# Point defects in crystals that contain gallium: change in volume per atom and distance to the site's neighbours

The table lists change in volume per atom and distance to the site's neighbours for 19 point defects in crystals that contain gallium. All values were calculated with PET-OMAD-S in UPET 0.3.1.

```
crystal      crystal structure                                                             defect  change in volume (%)  mean distance to neighbours (Å)
Ga2AsN                     R3m                                         Sb-doped, cell of 28 atoms                   2.0                             2.51
GaIn3N4                  P-43m                                         Mg-doped, cell of 32 atoms                   0.9                             2.09
Sc2GaInN4                 P3m1                                         Si-doped, cell of 32 atoms                  −1.0                             1.83
Ga6InSb5As2                R3m                                                             20% Se                  −1.4                             2.55
Ga2InN3                  I-4m2  Sn-doped, +2% biaxial strain in the (001) plane, cell of 30 atoms                   1.6                             2.09
GaAlAs2                  F-43m                                                             25% Sn                   3.0                             2.61
Ga2In2SbAs3               Amm2                                                           12.5% Pb                   0.9                             2.77
AlGaAsN                   P3m1                                         Se-doped, cell of 36 atoms                   0.6                             2.43
Nb3Ga                    Pm-3n                                                           12.5% Al                   0.2                             2.87
Ga2InSb3                  P3m1                                         Si-doped, cell of 24 atoms                  −2.1                             2.61
GaIn2Te2Se                P3m1                                                           12.5% Pb                   1.1                             3.13
Ga4SiPb                    R3m                                         Mg-doped, cell of 24 atoms                  −1.4                             2.87
Ga4GeO8                   C2/m                                                            12.5% S                   9.0                             2.31
GaInAsN                   P3m1                                                            11.1% S                  −0.2                             2.49
GaIn4Sb5                   R3m                                                              5% Te                   0.4                             2.91
Ga4SbAs3                   R3m                                                             25% Si                  −0.8                             2.43
Ga                        Cmce                                         Ge-doped, cell of 32 atoms                   0.4                             2.69
Ga6SbAs5                    R3                                                             10% Si                  −0.2                             2.38
AlGaInN3                    Cm                 8.33% S, +1.5% biaxial strain in the (11-20) plane                   2.7                             2.39
```

Here the change in volume per atom varies without a clear connection to the distance to the site's neighbours. Of all entries, GaIn2Te2Se with 12.5% Pb shows the largest distance to the site's neighbours (3.13 Å) and Si-doped Sc2GaInN4 the smallest (1.83 Å). Mean distance to the site's neighbours: 2.26 Å for the 7 crystals that contain nitrogen, 2.68 Å for the others.